For 15 crystals that contain fluorine, the maximum atomic spin moments were calculated with r2SCAN, using VASP, and are collected in the table below. Before these calculations, the structures had been relaxed with PBE+U. The mean atomic mass is simply worked out from the formula, not obtained from the calculations. The calculations say nothing about whether all of these crystals can be made. Some of them have so far only been described on paper.

| crystal | max. spin moment of an atom (μB) | mean atomic mass (u) |
|---|---|---|
| CaVF7 (P2_1/m) | 0.00 | 24.9 |
| VAg2OF5 (P3_1) | 0.00 | 42.0 |
| RbInNiF6 (Imma) | 1.76 | 41.4 |
| Cs3Mg2NiF9 (P6_3/mmc) | 1.79 | 45.1 |
| LiV2PbF9 (C2/c) | 1.86 | 37.5 |
| Cs2LiV3F12 (R-3m) | 1.89 | 36.3 |
| Rb2CdCoF6 (Cmmm) | 2.76 | 45.6 |
| KCr4F13 (I-4) | 2.85 | 27.4 |
| CsCoNiF6 (Imma) | 3.20 | 40.5 |
| Cs2RbFe2F7 (I4/mmm) | 3.68 | 49.7 |
| Sr2Mg2FeF10 (C2/m) | 3.69 | 31.3 |
| KMnZnF6 (Imma) | 3.73 | 30.4 |
| Sr2FeCuF9 (P2_1) | 4.26 | 35.8 |
| Li2FeCuF7 (Imma) | 4.28 | 24.2 |
| Rb4Mn3CdF12 (Cmmm) | 4.62 | 42.4 |

Comparing the maximum atomic spin moment with the mean atomic mass, no clear pattern appears in these data.